Listed below are 19 crystals of four elements together with their mean nearest-neighbour distance and bulk modulus. These values were obtained from calculations with PET-OMAD-S performed in UPET 0.3.1.

```
crystal              mean nearest-neighbour distance (Å)  bulk modulus (GPa)
TiTa2Nb2N5 (I4/mmm)                                2.139               302.0
TaNb2WC4 (R3m)                                     2.194               299.9
YScGaN3 (P3m1)                                     2.238               186.8
Sr2ZrHfN4 (C2/m)                                   2.336               158.4
Ti6AlInC2 (Pmma)                                   2.250               147.4
ZrZnAgC2 (I-4m2)                                   2.089               102.8
Li4Zn4PN3 (P-43m)                                  2.178               100.8
Mg2ZnCuS4 (P4mm)                                   2.458                88.7
AlGaSbP (I-4m2)                                    2.461                63.0
Ga3SbAsP (Cm)                                      2.422                61.4
Al3GaSb3As (R3m)                                   2.557                53.6
MgCd4Se4S (Imm2)                                   2.582                51.5
Al3In3Sb5P (Pm)                                    2.622                48.6
Pb6TeSe2S3 (C2/m)                                  2.971                48.4
AlGaIn2Sb4 (Pmm2)                                  2.706                44.1
In2CdSnSb4 (Cm)                                    2.801                43.1
Li2AlInSe4 (I-4)                                   2.455                35.5
Sn4Te2SeS5 (Cm)                                    2.645                34.4
BaSrPI (R3m)                                       3.166                27.0
```

The mean nearest-neighbour distance ranged from 2.089 Å for ZrZnAgC2 to 3.166 Å for BaSrPI. A tendency was apparent for the bulk modulus to be lower in crystals whose mean nearest-neighbour distance was larger. This did not hold for MgCd4Se4S and Li2AlInSe4. The mean nearest-neighbour distance of MgCd4Se4S, 2.582 Å, exceeded that of Li2AlInSe4, 2.455 Å, but the bulk modulus of MgCd4Se4S was higher, at 51.5 GPa against 35.5 GPa.